This brief covers 12 crystals of two elements. The density and volume per atom in the table come from my r2SCAN+rVV10 calculations in VASP 6.6.1.

| crystal | density (g/cm³) | volume per atom (Å³) |
|---|---|---|
| KBr (CsCl type) | 3.2 | 30.5 |
| CdSe2 (rutile) | 5.6 | 26.9 |
| CaSe (CsCl type) | 4.2 | 23.8 |
| ZrS2 (CdI2 type) | 3.8 | 22.8 |
| GaAs (zinc blende) | 5.3 | 22.6 |
| SnO (CsCl type) | 7.6 | 14.7 |
| EuO2 (fluorite) | 7.7 | 13.2 |
| BAs (CsCl type) | 5.7 | 12.4 |
| LaB6 (Pm-3m) | 4.7 | 10.2 |
| H4C (I-43m) | 0.6 | 9.1 |
| Al2O3 (R-3c) | 4.0 | 8.4 |
| BeH2 (fluorite) | 1.2 | 5.1 |

Across this table, knowing the volume per atom says little about the density. Density equals the mean atomic mass divided by the volume per atom. With mass in u and volume in Å³, multiplying by 1.6605 gives g/cm³. Of all entries, KBr shows the largest volume per atom, 30.5 Å³. At the other end is BeH2, with 5.1 Å³.